For 7 crystals of space group P-62m that contain oxygen we calculated the static permittivity, mean nearest-neighbour distance, refractive index and birefringence with PBEsol in VASP 6.6.1, and the table collects the results.

| crystal | static relative permittivity | mean nearest-neighbour distance (Å) | long-wavelength refractive index | birefringence, extraordinary less ordinary index |
|---|---|---|---|---|
| NaO | 6 | 1.94 | 1.6 | 0.14 |
| RbO | 8 | 2.14 | 1.7 | 0.05 |
| Ba2H3NO6 | 10 | 1.37 | 1.7 | -0.05 |
| KO | 7 | 2.07 | 1.6 | 0.07 |
| Ca2H3NO6 | 11 | 1.32 | 1.8 | -0.12 |
| Sr2H3NO6 | 9 | 1.34 | 1.7 | -0.09 |
| LiO | 9 | 1.76 | 1.7 | 0.30 |

The mean nearest-neighbour distance is largest for RbO (2.14 Å) and smallest for Ca2H3NO6 (1.32 Å). In general, a higher static permittivity comes with a smaller mean nearest-neighbour distance in this table, with some exceptions. RbO and NaO go against the trend. RbO has the higher static permittivity of the two (8 versus 6), but its mean nearest-neighbour distance of 2.14 Å is larger than the 1.94 Å we get for NaO.